**Calculated change in volume per atom and distance to the site's neighbours for point defects in crystals that contain carbon**

Calculations with PET-OMat-S in UPET gave change in volume per atom and distance to the site's neighbours for 8 point defects in crystals that contain carbon, as tabulated below.

| crystal | crystal structure | defect | change in volume (%) | mean distance to neighbours (Å) |
|---|---|---|---|---|
| Ti6CN5 | Cmmm | Cr-doped, cell of 24 atoms | −0.909 | 2.109 |
| ZrHfCN | R3m | Nb-doped, cell of 28 atoms | −0.847 | 2.313 |
| NaIn2TlC2 | P-6m2 | Zn-doped, cell of 24 atoms | −0.579 | 3.644 |
| SiC | P6_3mc | 4.17% P | −0.539 | 1.845 |
| HfC | I4/mmm | N-doped, −0.8% biaxial strain in the (001) plane, cell of 32 atoms | −0.180 | 2.319 |
| Ti3CN2 | Immm | Nb-doped, cell of 30 atoms | 1.099 | 2.187 |
| MoSiC2 | P6_3mc | Sb-doped, cell of 32 atoms | 2.975 | 2.116 |
| Si6GeC5 | P31m | 5.56% Bi | 3.596 | 2.276 |

Si6GeC5 with 5.56% Bi has the largest change in volume per atom, 3.596 %, and Cr-doped Ti6CN5 the smallest, −0.909 %. The data show no consistent pattern between change in volume per atom and distance to the site's neighbours.